Net spin moment per atom and degree of spin polarisation near the Fermi level across crystals of three elements

Here are 20 crystals of three elements, each with its net spin moment per atom and degree of spin polarisation near the Fermi level. The numbers come from calculations with PBE, run in FLEUR. The atomic positions and cells come from an earlier relaxation with PBEsol.

```json
[
  {"crystal": "AlCoCu2", "structure": "P4mm", "net moment per atom (μB)": 0.0, "degree of spin polarisation (%)": 10},
  {"crystal": "FeNiB2", "structure": "Imma", "net moment per atom (μB)": 0.2, "degree of spin polarisation (%)": 38},
  {"crystal": "MnCrSe2", "structure": "P-3m1", "net moment per atom (μB)": 0.2, "degree of spin polarisation (%)": 70},
  {"crystal": "HfVFe2", "structure": "Heusler", "net moment per atom (μB)": 0.2, "degree of spin polarisation (%)": 61},
  {"crystal": "TiFeSb", "structure": "half-Heusler", "net moment per atom (μB)": 0.3, "degree of spin polarisation (%)": 64},
  {"crystal": "AlCu2Mo", "structure": "F-43m", "net moment per atom (μB)": 0.3, "degree of spin polarisation (%)": 14},
  {"crystal": "NbVO4", "structure": "I-4m2", "net moment per atom (μB)": 0.3, "degree of spin polarisation (%)": 89},
  {"crystal": "TiOF", "structure": "R-3m", "net moment per atom (μB)": 0.3, "degree of spin polarisation (%)": 99},
  {"crystal": "BaCrO3", "structure": "cubic perovskite", "net moment per atom (μB)": 0.4, "degree of spin polarisation (%)": 99},
  {"crystal": "ScVZn2", "structure": "P4/mmm", "net moment per atom (μB)": 0.4, "degree of spin polarisation (%)": 18},
  {"crystal": "Co2Rh3Ru", "structure": "C2/m", "net moment per atom (μB)": 0.5, "degree of spin polarisation (%)": 0},
  {"crystal": "MnPtTe2", "structure": "Pmma", "net moment per atom (μB)": 0.8, "degree of spin polarisation (%)": 16},
  {"crystal": "Cd2Co3O5", "structure": "I-4m2", "net moment per atom (μB)": 0.8, "degree of spin polarisation (%)": 45},
  {"crystal": "MnInNi2", "structure": "Heusler", "net moment per atom (μB)": 1.0, "degree of spin polarisation (%)": 33},
  {"crystal": "DyFePt4", "structure": "P-6m2", "net moment per atom (μB)": 1.3, "degree of spin polarisation (%)": 77},
  {"crystal": "HoNiSb", "structure": "half-Heusler", "net moment per atom (μB)": 1.3, "degree of spin polarisation (%)": 97},
  {"crystal": "Mn3Fe3Sn2", "structure": "P-6m2", "net moment per atom (μB)": 1.4, "degree of spin polarisation (%)": 26},
  {"crystal": "Fe2Co3Ni3", "structure": "Pmmm", "net moment per atom (μB)": 1.5, "degree of spin polarisation (%)": 57},
  {"crystal": "Fe5Ni3Pt2", "structure": "P2/m", "net moment per atom (μB)": 1.6, "degree of spin polarisation (%)": 38},
  {"crystal": "Fe2CoNi", "structure": "I4/mmm", "net moment per atom (μB)": 1.8, "degree of spin polarisation (%)": 38}
]
```

The degree of spin polarisation near the Fermi level and the net spin moment per atom do not follow each other in any obvious way. The mean degree of spin polarisation near the Fermi level comes to 83 % for the 4 crystals that contain oxygen. It comes to 41 % for all the others.